We calculated the band gap and effective electron mass of 10 crystals that contain magnesium with vdW-DF-C09, using SIESTA. The results are shown in the table below. Before these calculations, the crystal structures had been relaxed with r2SCAN. Unlike the other columns, the mean atomic mass needs no calculation of this kind. We can work it out from the formula alone.

```
crystal         structure  band gap (eV)  electron mass (mₑ)  mean atomic mass (u)
Mg3ZnSi2Ge2O12         P1           3.13                0.39                  26.6
MgZnSiGeO6             Cc           3.28                0.38                  28.6
MgZn3Si2Ge2O12         P1           3.07                0.37                  30.7
MgZn7O8                Cm           1.15                0.18                  38.1
MgZnCdO3           Cmc2_1           0.97                0.20                  41.7
MgZn3S4                Pm           2.49                0.19                  43.6
Mg3Hf2O7           Cmc2_1           4.52                0.41                  45.2
MgCd3S4                Pm           1.60                0.16                  61.2
MgZnSe2              P3m1           1.79                0.14                  61.9
MgHg3S4                Pm           0.43                0.06                  94.3
```

The crystal with the largest band gap is Mg3Hf2O7 (4.52 eV), and the one with the smallest band gap is MgHg3S4 (0.43 eV). As a rule, crystals with a larger effective electron mass also have a larger band gap, though the rule does not hold in every case. MgZnCdO3 does not follow this pattern. Its effective electron mass of 0.20 mₑ is larger than the 0.14 mₑ of MgZnSe2, yet its band gap, 0.97 eV, is smaller than that of MgZnSe2 (1.79 eV). Consider the series MgZn3S4 2.49 eV, MgCd3S4 1.60 eV, MgHg3S4 0.43 eV. Only one element changes here, each time to the next one down the same group, and the band gap goes down at each step.